# Results: densities of states near the Fermi level for crystals of three elements

The table below lists the densities of states near the Fermi level of 10 crystals of three elements, which I calculated with RPBE in SIESTA 5.4.2. Structure relaxation was done earlier, with PBE. The mean atomic mass column comes straight from the formula, not from the calculations.

| crystal | structure | DOS within 0.2 eV of the Fermi level (states/eV per atom) | mean atomic mass (u) |
|---|---|---|---|
| TiNiSi4 | R-3m | 0.361 | 36.48 |
| NbCrN | P4/nmm | 0.393 | 52.97 |
| Nb3MoN4 | P-6m2 | 0.276 | 53.84 |
| Ca2WN2 | C2/m | 0.406 | 58.40 |
| PdPtSi4 | R-3m | 0.455 | 68.97 |
| Ni3Cu3Sn2 | Pmm2 | 0.558 | 75.52 |
| Sc2AlAg5 | R-3m | 0.611 | 82.03 |
| AlCuPt | Ima2 | 0.234 | 95.20 |
| Ta3CN2 | Amm2 | 0.219 | 97.15 |
| SrAg2Hg | Cmcm | 0.409 | 125.99 |

I get the highest density of states near the Fermi level for Sc2AlAg5, at 0.611 states/eV per atom, and the lowest density of states near the Fermi level for Ta3CN2, at 0.219 states/eV per atom. I see no clear relation between density of states near the Fermi level and mean atomic mass in this table.

I split the table: the 4 crystals that contain nitrogen average 0.324 states/eV per atom in density of states near the Fermi level, the remaining ones 0.438 states/eV per atom. The density of states near the Fermi level is almost equal for Ca2WN2 and SrAg2Hg, 0.406 states/eV per atom against 0.409 states/eV per atom, yet the mean atomic mass differs clearly, 58.40 u against 125.99 u.